Calculations with PBE in VASP gave the change in volume per atom, substitution energy and distance to the site's neighbours shown here for 12 phosphorus-doped crystals.

<table>
<tr><th>crystal</th><th>crystal structure</th><th>defect</th><th>change in volume (%)</th><th>substitution energy (eV)</th><th>mean distance to neighbours (Å)</th></tr>
<tr><td>SiC</td><td>P6_3mc</td><td>P-doped, cell of 48 atoms</td><td>−0.5</td><td>1.8</td><td>1.8403</td></tr>
<tr><td>WB2</td><td>P6_3/mmc</td><td>P-doped, cell of 48 atoms</td><td>1.8</td><td>4.5</td><td>1.8642</td></tr>
<tr><td>TiSiC2</td><td>P6_3mc</td><td>P-doped, cell of 32 atoms</td><td>3.4</td><td>1.5</td><td>2.2730</td></tr>
<tr><td>MoSiC2</td><td>P6_3mc</td><td>P-doped, cell of 32 atoms</td><td>2.7</td><td>−1.0</td><td>2.3747</td></tr>
<tr><td>Mg2SeS</td><td>P3m1</td><td>P-doped, cell of 32 atoms</td><td>−0.3</td><td>2.8</td><td>2.5371</td></tr>
<tr><td>Si</td><td>diamond</td><td>P-doped, cell of 32 atoms</td><td>−0.9</td><td>0.2</td><td>2.3500</td></tr>
<tr><td>TaNbC2</td><td>P-6m2</td><td>P-doped, cell of 32 atoms</td><td>2.7</td><td>1.4</td><td>2.3553</td></tr>
<tr><td>MgO</td><td>R-3m</td><td>P-doped, −2.4% biaxial strain in the (111) plane, cell of 32 atoms</td><td>3.8</td><td>10.2</td><td>2.2996</td></tr>
<tr><td>CdPt5As</td><td>P4/mmm</td><td>P-doped, cell of 28 atoms</td><td>−1.1</td><td>−0.7</td><td>2.4646</td></tr>
<tr><td>Mg2CdO3</td><td>P-3m1</td><td>P-doped, cell of 24 atoms</td><td>6.7</td><td>6.1</td><td>2.4561</td></tr>
<tr><td>Au2S</td><td>Pn-3m</td><td>P-doped, cell of 24 atoms</td><td>0.4</td><td>1.1</td><td>2.2852</td></tr>
<tr><td>Si5Ge</td><td>Imm2</td><td>P-doped, cell of 30 atoms</td><td>−0.7</td><td>0.3</td><td>2.3832</td></tr>
</table>

P-doped SiC has the smallest distance to the site's neighbours in the table, at 1.8403 Å. The largest distance to the site's neighbours, 2.5371 Å, is found for P-doped Mg2SeS. The data give no consistent trend of distance to the site's neighbours with substitution energy. All defects are in the neutral charge state, and their energies are given for exchange of atoms with the pure elements.